## Silicon-doped crystals that contain germanium: calculated change in volume per atom, gap between filled and empty levels and distance to the site's neighbours

Below are 10 silicon-doped crystals that contain germanium with their change in volume per atom, gap between filled and empty levels and distance to the site's neighbours, as calculated using the unnamed plane-wave code with PBEsol.

\begin{tabular}{lrrrrr}
\hline
crystal & crystal structure & defect & change in volume (\%) & gap between filled and empty levels (eV) & mean distance to neighbours (Å) \\
\hline
Zn2GeSnAs4 & I-4 & Si-doped, cell of 40 atoms & -1.7 & 0.142 & 2.385 \\
La2MgGeO6 & R-3 & Si-doped, cell of 40 atoms & -1.5 & 4.314 & 1.809 \\
ZnGeO3 & Pnma & Si-doped, cell of 40 atoms & -1.4 & 2.104 & 1.826 \\
In2Ge2O7 & Fd-3m & Si-doped, cell of 44 atoms & -1.2 & 1.320 & 1.802 \\
Ge & P6\_3/mmc & Si-doped, cell of 32 atoms & -0.7 & 0.000 & 2.419 \\
ZnAg2GeTe4 & I-4 & Si-doped, cell of 32 atoms & -0.6 & 0.113 & 2.547 \\
CuGe2As3 & Cc & Si-doped, cell of 36 atoms & -0.5 & 0.000 & 2.398 \\
BeCdGe2As4 & I-4 & Si-doped, cell of 40 atoms & -0.5 & 0.402 & 2.392 \\
ZnGeN2 & Pna2\_1 & Si-doped, cell of 32 atoms & 4.5 & 0.289 & 2.256 \\
Ge2SnN4 & Imma & Si-doped, cell of 28 atoms & 7.3 & 0.000 & 2.111 \\
\hline
\end{tabular}

The largest distance to the site's neighbours in the table belongs to Si-doped ZnAg2GeTe4 (2.547 Å), the smallest to Si-doped In2Ge2O7 (1.802 Å). Crystals with a larger gap between filled and empty levels mostly have a smaller distance to the site's neighbours, though not in every case. One exception: Si-doped BeCdGe2As4 has the larger gap between filled and empty levels (0.402 eV against 0.000 eV for Si-doped Ge2SnN4), yet its distance to the site's neighbours (2.392 Å) is larger than that of Si-doped Ge2SnN4 (2.111 Å). For the 3 entries that contain oxygen, the mean distance to the site's neighbours comes to 1.812 Å. For the rest it is 2.358 Å.